Consider the following 16 crystals of four elements. Their density of states near the Fermi level, mean nearest-neighbour distance and density were calculated using VASP 6.6.1 at the r2SCAN level, and the results are given in the table. The mean atomic mass listed here is fixed by the formula and is not part of the computed data.

| crystal | DOS within 0.2 eV of the Fermi level (states/eV per atom) | mean atomic mass (u) | mean nearest-neighbour distance (Å) | density (g/cm³) |
|---|---|---|---|---|
| LaYCu2Sb4 (P4mm) | 0.282 | 105.2 | 2.90 | 7.3 |
| RhRu3W2Mo2 (Pm) | 0.752 | 120.7 | 2.73 | 13.7 |
| WMoSi3Ge (P4mm) | 0.085 | 72.8 | 2.59 | 8.7 |
| Fe2Ni3Pd2Pt (Pmm2) | 0.593 | 87.0 | 2.57 | 11.3 |
| Ba2CuCl2O2 (I4/mmm) | 0.126 | 63.0 | 2.54 | 5.2 |
| TiAlCoCu (P4mm) | 0.642 | 49.3 | 2.50 | 6.4 |
| Zr6AlSnC2 (Fm-3m) | 0.565 | 71.7 | 2.46 | 6.4 |
| Ni3Pd3Si2Ge (P-6) | 0.249 | 69.3 | 2.37 | 9.0 |
| CoPd2PtSi4 (Pm) | 0.265 | 72.4 | 2.36 | 8.6 |
| V2SiP2S2 (P-6m2) | 0.448 | 36.6 | 2.33 | 3.7 |
| Ti4ZnSiC2 (P-6m2) | 0.419 | 38.6 | 2.27 | 4.8 |
| Zr2HfNbN4 (R3m) | 0.348 | 63.7 | 2.25 | 9.1 |
| Ta2Nb2VC5 (R3m) | 0.376 | 65.9 | 2.19 | 10.1 |
| TiCrSiC (R3m) | 0.918 | 35.0 | 2.15 | 4.9 |
| Ca2TaFeO6 (P4/mmm) | 0.121 | 41.3 | 2.08 | 5.6 |
| BaSrCo2O6 (P-6m2) | 0.382 | 43.9 | 2.05 | 5.9 |

The mean nearest-neighbour distance and the mean atomic mass broadly rise together: the crystals with a larger mean nearest-neighbour distance are, for the most part, those with a higher mean atomic mass. Compare Ba2CuCl2O2 with CoPd2PtSi4. The mean nearest-neighbour distance of Ba2CuCl2O2 is larger (2.54 Å against 2.36 Å), while its mean atomic mass is lower (63.0 u against 72.4 u). Of all the crystals listed, LaYCu2Sb4 has the largest mean nearest-neighbour distance (2.90 Å) and BaSrCo2O6 the smallest (2.05 Å). Although CoPd2PtSi4 and V2SiP2S2 share practically the same mean nearest-neighbour distance (2.36 Å, 2.33 Å), their mean atomic masses of 72.4 u and 36.6 u are clearly apart.